Results for crystals of space group Cmmm that contain nitrogen: density, lattice parameter a and lattice parameter b

For 6 crystals of space group Cmmm that contain nitrogen, the density, lattice parameter a and lattice parameter b were calculated with vdW-DF-C09, using SIESTA 5.4.2. The values are collected below. The mean atomic mass needs no calculation of the crystal. It is fixed by the chemical formula.

```
crystal    mean atomic mass (u)  density (g/cm³)   a (Å)  b (Å)
HfMo3N4                    65.3            10.44  6.0690   8.71
HfV3N4                     48.4             8.54  5.9407   8.46
Zr3HfN4                    63.5             8.93  6.4455   9.11
Ca4ZnCdN4                  39.4             4.04  4.9907  13.02
HfTi3N4                    47.3             7.86  6.0795   8.61
HfW3N4                     98.3            15.61  5.6438   8.63
```

There is no clear connection here between the lattice parameter b and the lattice parameter a.